The minimum direct gaps in this table were calculated for 9 crystals that contain strontium with PBE. The calculations were run in GPAW 26.7.0. Structural relaxation had been done earlier, with r2SCAN. The mean atomic mass follows from the formula, so it is not a calculated result.

```
crystal             minimum direct gap (eV)  mean atomic mass (u)
Ba2SrSi6N2O12 (P3)                      5.1                    33
BaSrZrHfO6 (F-43m)                      3.5                    59
SrHgO2 (R-3m)                           3.0                    80
Sr2ZrSnO6 (Fm-3m)                       4.2                    48
SrAl2B2O7 (R32)                         4.8                    23
SrTi2PbO6 (Fm-3m)                       2.0                    49
Sr2ZrPbO6 (Fm-3m)                       2.8                    57
Sr2Cl2O (Cmmm)                          3.8                    52
Sr2ZrGeO6 (Fm-3m)                       4.3                    44
```

As a rule, though with some exceptions, the crystals with the higher mean atomic masses have the smaller minimum direct gaps. For BaSrZrHfO6 (mean atomic mass 59 u, minimum direct gap 3.5 eV) and SrTi2PbO6 (mean atomic mass 49 u, minimum direct gap 2.0 eV), the tendency fails: the higher mean atomic mass belongs to BaSrZrHfO6, yet its minimum direct gap is larger. Moving one element down its group gives the series Sr2ZrGeO6 4.3 eV, Sr2ZrSnO6 4.2 eV, Sr2ZrPbO6 2.8 eV, and along it the minimum direct gap drops with each step.